For 6 crystals of four elements, the degree of spin polarisation near the Fermi level, density and volume per atom were computed with PBEsol, using GPAW. The results are given in the table.

| crystal | degree of spin polarisation (%) | density (g/cm³) | volume per atom (Å³) |
|---|---|---|---|
| VCuCl2F (P2/m) | 99.95 | 3.9 | 17.343 |
| MnNiSeS (Pmc2_1) | 78.58 | 5.5 | 17.010 |
| BaMnPF (P4/nmm) | 73.58 | 5.5 | 18.381 |
| AlCoCuRh (F-43m) | 72.94 | 8.6 | 12.167 |
| CeRuPO (P4/nmm) | 59.44 | 7.7 | 15.562 |
| Pt2Re2SnSb (R3m) | 2.03 | 14.5 | 19.185 |

The degree of spin polarisation near the Fermi level ranges from 2.03 % for Pt2Re2SnSb to 99.95 % for VCuCl2F. Crystals with a higher density mostly have a lower degree of spin polarisation near the Fermi level, though this is a tendency and not a strict rule. AlCoCuRh and CeRuPO go against this trend. AlCoCuRh has the higher density of the two (8.6 g/cm³ against 7.7 g/cm³), yet its degree of spin polarisation near the Fermi level (72.94 %) is higher than that of CeRuPO (59.44 %).